Calculations with PBEsol in VASP give the Young's modulus, band gap and transverse speed of sound of the 13 crystals that contain germanium listed in the table below.

| crystal | Young's modulus (GPa) | band gap (eV) | transverse speed of sound (km/s) |
|---|---|---|---|
| GeSn2Te4 (C2/m) | 38 | 0.0 | 1.5 |
| Si5GeSn2 (Amm2) | 110 | 0.0 | 3.3 |
| SiGe3Sn2 (P3m1) | 91 | 0.0 | 2.7 |
| FeSiGe (I4/mmm) | 267 | 0.0 | 4.1 |
| GeSe (rock salt) | 119 | 0.0 | 2.9 |
| WGe3O8 (Immm) | 310 | 0.0 | 4.2 |
| TaWGe (P3m1) | 175 | 0.0 | 2.1 |
| VWGe (I4mm) | 235 | 0.0 | 2.7 |
| GeSn3O8 (R-3) | 286 | 0.8 | 3.9 |
| HfPtGe (half-Heusler) | 176 | 1.2 | 2.3 |
| Ge3SnO8 (Immm) | 283 | 1.2 | 4.2 |
| LiAlGeO4 (I-4) | 87 | 4.0 | 3.2 |
| Rb2GeF6 (P-3m1) | 33 | 6.0 | 1.7 |

Crystals with a higher Young's modulus tend to have a higher transverse speed of sound as well, though the rule is not without exceptions. Exceptions exist, and TaWGe and LiAlGeO4 provide one. Although TaWGe has the higher Young's modulus of the two, 175 GPa against 87 GPa, its transverse speed of sound of 2.1 km/s is lower than that of LiAlGeO4, 3.2 km/s.